This memo covers 12 crystals of space group Ama2. Their density, shear modulus and transverse speed of sound come from PET-MAD-S 1.6 calculations run in UPET 0.3.1 and are given in the table that follows.

```
crystal     density (g/cm³)  shear modulus (GPa)  transverse speed of sound (km/s)
TaW3                 18.250               112.16                               2.5
NbW3                 16.038               104.99                               2.6
HfWN2                14.928               220.84                               3.8
HfNbN2               11.220               184.07                               4.1
ZnBePb2As4            6.541                32.47                               2.2
Cu2HgGeTe4            6.510                15.49                               1.5
ZnCu2GeSe4            5.521                27.20                               2.2
ZnCu2PbS4             5.352                20.35                               1.9
ZnBeGeSnP4            4.032                47.25                               3.4
Ba2SnS4               4.020                15.33                               2.0
Ga2CdS4               3.926                20.70                               2.3
Mg2AlAgS4             2.937                20.31                               2.6
```

Sorting by shear modulus and by transverse speed of sound gives broadly similar orders, since crystals with a higher shear modulus tend to have a higher transverse speed of sound. When ZnBePb2As4 and Mg2AlAgS4 are compared, the tendency is reversed: ZnBePb2As4 has the higher shear modulus, 32.47 GPa against 20.31 GPa, yet its transverse speed of sound is lower, 2.2 km/s against 2.6 km/s.

The highest transverse speed of sound in the table belongs to HfNbN2, and the lowest transverse speed of sound belongs to Cu2HgGeTe4. Averaged over the 3 crystals that contain copper, the transverse speed of sound is 1.9 km/s, compared with 2.8 km/s for the remaining crystals.